The table below gives lattice parameter b and minimum optical phonon frequency for 11 crystals of space group Pmma, calculated with HSE06 using the unnamed plane-wave code.

```
crystal	b (Å)	min. optical phonon at Γ (cm⁻¹)
CoMo	2.58	47.5
NiMo	2.59	52.3
NiW	2.62	40.4
VPt	2.66	-42.6
PtMo	2.71	99.8
TiPd	2.76	81.8
RuMo	2.81	-62.4
TiIr	2.91	85.9
TaMoN2	2.92	144.6
ZrTaN2	3.05	100.7
TaVB4	3.15	128.4
```

The highest minimum optical phonon frequency here is that of TaMoN2, 144.6 cm⁻¹, and the lowest is that of RuMo, -62.4 cm⁻¹. Across the table, a larger lattice parameter b tends to go with a higher minimum optical phonon frequency. Compare RuMo with NiMo. Although RuMo has the larger lattice parameter b (2.81 Å, against 2.59 Å), its minimum optical phonon frequency of -62.4 cm⁻¹ is lower than the 52.3 cm⁻¹ of NiMo. The same happens for VPt and CoMo. Although VPt has a larger lattice parameter b (2.66 Å, against 2.58 Å for CoMo), its minimum optical phonon frequency is lower, at -42.6 cm⁻¹ compared with 47.5 cm⁻¹. The mean minimum optical phonon frequency is 124.6 cm⁻¹ among the 3 crystals that contain tantalum and 37.8 cm⁻¹ among the others. When a frequency in the phonon table is negative, read it as imaginary. This indicates that the crystal is not stable in the structure we computed.